### Table of minimum direct gaps for crystals that contain molybdenum

Below are 6 crystals that contain molybdenum with their minimum direct gaps. The values come from rev-vdW-DF2 calculations run in CP2K. The structures come from an earlier relaxation with rVV10. The mean atomic mass is given for reference. It is derived from the formula, not computed.

| crystal | structure | minimum direct gap (eV) | mean atomic mass (u) |
|---|---|---|---|
| WMoO6 | Pm | 2.4 | 47 |
| WMoTe2S2 | P3m1 | 1.2 | 100 |
| W3MoSe8 | Imm2 | 1.2 | 107 |
| Mo2Te3Se | P3m1 | 0.5 | 109 |
| WMo3Te6Se2 | P3m1 | 0.9 | 116 |
| WMo3Te8 | P-6m2 | 0.8 | 124 |

In most pairs of crystals, the one with the higher mean atomic mass has the smaller minimum direct gap. Compare WMo3Te6Se2 with Mo2Te3Se. With 116 u against 109 u, WMo3Te6Se2 has the higher mean atomic mass. Its minimum direct gap, however, is larger, at 0.9 eV against 0.5 eV. Taken as a group, the 3 crystals that contain selenium have a mean minimum direct gap of 0.9 eV. The remaining crystals have a mean of 1.5 eV.